Computed volume per atom and density for crystals of three elements

Using PBE in VASP, we calculated the volume per atom and density of 14 crystals of three elements, and the results are collected in the table below. Mean atomic masses come straight from the formulae rather than from the calculations.

\begin{tabular}{lrrrr}
\hline
crystal & structure & volume per atom (Å³) & density (g/cm³) & mean atomic mass (u) \\
\hline
SrInCl3 & R-3c & 35.81 & 2.864 & 61.76 \\
MgSiC2 & R-3m & 10.06 & 3.153 & 19.10 \\
LiTi2P3 & P-3m1 & 16.31 & 3.319 & 32.60 \\
Li3Ge4N & P3m1 & 16.62 & 4.063 & 40.67 \\
Be4InN & P4/mmm & 10.99 & 4.152 & 27.48 \\
SrErAs3 & P6/mmm & 37.08 & 4.296 & 95.93 \\
Be3Cd2O3 & P-6m2 & 13.79 & 4.513 & 37.48 \\
Sb2Te4O & C2/m & 37.47 & 4.875 & 109.99 \\
Al3BiO & P4/mmm & 19.43 & 5.229 & 61.19 \\
CsDyPt & P4/mmm & 43.23 & 6.280 & 163.50 \\
NiSbO4 & F-43m & 10.64 & 6.358 & 40.74 \\
HfSi3B2 & P6/mmm & 11.69 & 6.732 & 47.39 \\
ZnCd3O & Pm-3m & 19.95 & 6.969 & 83.72 \\
TaAgC & P4/mmm & 17.36 & 9.591 & 100.28 \\
\hline
\end{tabular}

For volume per atom, CsDyPt sits at the upper end of the table with 43.23 Å³ and MgSiC2 at the lower end with 10.06 Å³. On the whole, crystals with a larger volume per atom also have a higher mean atomic mass, though the rule is not strict. The trend is not without exceptions. The volume per atom of SrInCl3 is larger than that of TaAgC, 35.81 Å³ compared with 17.36 Å³, but the mean atomic mass of SrInCl3 is lower: 61.76 u against 100.28 u.